# Fermi velocity, band gap and formation energy for crystals of space group R3m

The table below gives calculated Fermi velocity, band gap and formation energy for 9 crystals of space group R3m, obtained with LAK as implemented in VASP.

| crystal | mean Fermi velocity (×10⁵ m/s) | band gap (eV) | formation energy (eV/atom) |
|---|---|---|---|
| ZrHfCN | 8.735 | 0.00 | −1.502 |
| TaNbCN | 7.979 | 0.00 | −0.834 |
| HfTaCN | 7.701 | 0.00 | −1.196 |
| TaWCN | 6.923 | 0.00 | −0.336 |
| ZrMoCN | 4.724 | 0.00 | −0.766 |
| TaVCN | 4.589 | 0.00 | −0.833 |
| VWCN | 4.551 | 0.00 | −0.344 |
| VWCO | 3.985 | 0.00 | −0.750 |
| VWPC | 3.665 | 0.00 | −0.235 |

VWPC has the highest formation energy of all entries, at −0.235 eV/atom. At the other end is ZrHfCN, with −1.502 eV/atom. On the whole, Fermi velocity and formation energy move in opposite directions: where the Fermi velocity is higher, the formation energy tends to be lower. The trend does not hold for TaWCN and TaVCN. Although TaWCN has the higher Fermi velocity of the two (6.923 ×10⁵ m/s versus 4.589 ×10⁵ m/s), its formation energy of −0.336 eV/atom is higher than that of TaVCN (−0.833 eV/atom). Averaged over the 4 entries that contain tungsten, the formation energy is −0.416 eV/atom, compared with −1.026 eV/atom for the rest.